For 7 crystals of space group Pmmm that contain nickel, the table reports bulk modulus, minimum optical phonon frequency, formation energy and Debye temperature as obtained from calculations with PET-OMat-S. These calculations were carried out in UPET 0.3.1.

| crystal | bulk modulus (GPa) | min. optical phonon at Γ (cm⁻¹) | formation energy (eV/atom) | elastic Debye temperature (K) |
|---|---|---|---|---|
| Mn2Al4NiHg | 117 | 45 | -0.16 | 358.4 |
| CoNiPd2 | 158 | 96 | 0.04 | 378.5 |
| FeNiPdPt | 141 | 114 | -0.15 | 356.9 |
| Nb2CoNi | 189 | 75 | -0.09 | 293.1 |
| InNiAu2 | 126 | 51 | -0.09 | 187.9 |
| TiAlCoNi | 155 | 137 | -0.51 | 435.9 |
| FeCo2Ni | 174 | 120 | 0.02 | 427.0 |

The Debye temperature ranges from 187.9 K for InNiAu2 to 435.9 K for TiAlCoNi. The data show a tendency for the Debye temperature and the minimum optical phonon frequency to move together. A crystal with a higher Debye temperature mostly has a higher minimum optical phonon frequency. The trend does not hold for Mn2Al4NiHg relative to Nb2CoNi. The Debye temperature is higher for Mn2Al4NiHg (358.4 K) than for Nb2CoNi (293.1 K). The minimum optical phonon frequency of Mn2Al4NiHg (45 cm⁻¹) is nonetheless lower than that of Nb2CoNi (75 cm⁻¹). Calculations of this kind do not show whether all of these crystals can be made. Some of them exist only on paper.